### Table of net spin moment per atom, volume per atom and formation energy for crystals of three elements

For 14 crystals of three elements, net spin moment per atom, volume per atom and formation energy were computed at the PBE+U level with VASP, as listed below. Mean atomic mass needs no calculation. The formula fixes it.

| crystal | net moment per atom (μB) | mean atomic mass (u) | volume per atom (Å³) | formation energy (eV/atom) |
|---|---|---|---|---|
| Mn4PdO5 (P2/m) | 0.00 | 41 | 12.8 | -1.552 |
| Fe3ReO6 (P2_1/c) | 1.10 | 45 | 11.2 | -1.673 |
| CaMn4O7 (C2/c) | 1.33 | 31 | 15.0 | -2.098 |
| Li3GdBr6 (C2/c) | 0.70 | 66 | 27.8 | -1.997 |
| Mn3Cu3O8 (R-3m) | 0.78 | 35 | 10.7 | -1.476 |
| Zr2CoO5 (Cmcm) | 0.38 | 40 | 13.8 | -3.223 |
| Li6Cr2O7 (P2_1/c) | 0.00 | 17 | 8.9 | -2.197 |
| EuZn3Si3 (P6_3/mmc) | 1.03 | 62 | 21.1 | 0.086 |
| Ni2Bi3O7 (Cmc2_1) | 0.00 | 71 | 13.7 | -1.388 |
| Gd2Ga9Co3 (Cmcm) | 0.00 | 80 | 16.1 | -0.462 |
| NaCo2F7 (C2/c) | 0.00 | 27 | 12.6 | -2.388 |
| V7FeO12 (Cm) | 0.85 | 30 | 10.8 | -2.287 |
| Cr2Ni3O8 (Cmce) | 0.61 | 31 | 10.9 | -1.491 |
| K3V3O8 (P-3m1) | 0.00 | 28 | 15.5 | -2.438 |

EuZn3Si3 has the highest formation energy in the table, 0.086 eV/atom, and Zr2CoO5 the lowest, -3.223 eV/atom. A higher mean atomic mass tends to go with a higher formation energy in this set. Counterexample: Li3GdBr6, mean atomic mass 66 u, formation energy -1.997 eV/atom, against Mn3Cu3O8, mean atomic mass 35 u, formation energy -1.476 eV/atom. The mean atomic mass is higher for Li3GdBr6, the formation energy lower.